Below are calculated lattice parameter a and density for 6 crystals with the half-Heusler structure that contain mercury. The method throughout is r2SCAN, and the code is GPAW. Unlike the other columns, the mean atomic mass is simply worked out from the formula.

| crystal | a (Å) | mean atomic mass (u) | density (g/cm³) |
|---|---|---|---|
| LiMgHg | 6.344 | 77.3 | 6.032 |
| ScHgGe | 6.474 | 106.1 | 7.789 |
| ZnHgP | 6.284 | 99.0 | 7.947 |
| ZnHgAs | 6.470 | 113.6 | 8.360 |
| HgHF | 5.441 | 73.5 | 9.097 |
| HgPtSi | 6.169 | 141.3 | 11.990 |

Crystals with a higher density tend to have a smaller lattice parameter a, though this is a tendency and not a strict rule. An exception to watch for is ScHgGe. Its density of 7.789 g/cm³ is above the 6.032 g/cm³ of LiMgHg, and still its lattice parameter a (6.474 Å) is larger than that of LiMgHg (6.344 Å). Of all the entries, ScHgGe has the largest lattice parameter a, at 6.474 Å, and HgHF has the smallest, at 5.441 Å.